**Crystals of space group P2/m, with calculated shear modulus, density of states at the Fermi level and density**

Calculations with PBE+D3(BJ) in the unnamed code gave the shear modulus, density of states at the Fermi level and density shown here. The table contains 6 crystals of space group P2/m.

| crystal | shear modulus (GPa) | DOS at the Fermi level (states/eV per atom) | density (g/cm³) |
|---|---|---|---|
| TaSnS4 | 26.1 | 0.49 | 5.543 |
| TaSnSe4 | 22.5 | 0.49 | 7.038 |
| HfSnSe2S2 | 19.2 | 0.14 | 6.015 |
| HfSnSe4 | 17.9 | 0.24 | 6.731 |
| TiSnSe4 | 17.8 | 0.29 | 5.710 |
| ZrSnSe4 | 17.1 | 0.25 | 5.780 |

TaSnSe4 has the highest density, with 7.038 g/cm³. TaSnS4 has the lowest, with 5.543 g/cm³. Knowing the density of a crystal here gives no clear hint about its density of states at the Fermi level. In the series TiSnSe4 5.710 g/cm³, ZrSnSe4 5.780 g/cm³, HfSnSe4 6.731 g/cm³, only one element changes, moving down its group. The density increases every time.